### Crystals with the zinc-blende structure: elastic constant C12 and lattice parameter a

For 7 crystals with the zinc-blende structure, we calculated the elastic constant C12 and lattice parameter a with SevenNet-l3i5, using SevenNet 0.13.0, and collect the results here.

| crystal | C12 (GPa) | a (Å) |
|---|---|---|
| GaAs | 46.43 | 5.753 |
| CdTe | 31.14 | 6.626 |
| InP | 43.52 | 5.955 |
| CdSe | 39.18 | 6.210 |
| AlAs | 50.44 | 5.735 |
| BAs | 94.67 | 4.820 |
| InAs | 38.36 | 6.192 |

The highest elastic constant C12 in the table belongs to BAs (94.67 GPa), the lowest to CdTe (31.14 GPa). On the whole, entries whose lattice parameter a is larger show a lower elastic constant C12.

Despite a lattice parameter a of 6.210 Å, larger than the 6.192 Å of InAs, CdSe has an elastic constant C12 of 39.18 GPa, which is higher than the 38.36 GPa of InAs. The 4 crystals that contain arsenic have a mean elastic constant C12 of 57.48 GPa, the others 37.95 GPa. Down the group, the elastic constant C12 falls at every step: BAs 94.67 GPa, AlAs 50.44 GPa, GaAs 46.43 GPa, InAs 38.36 GPa.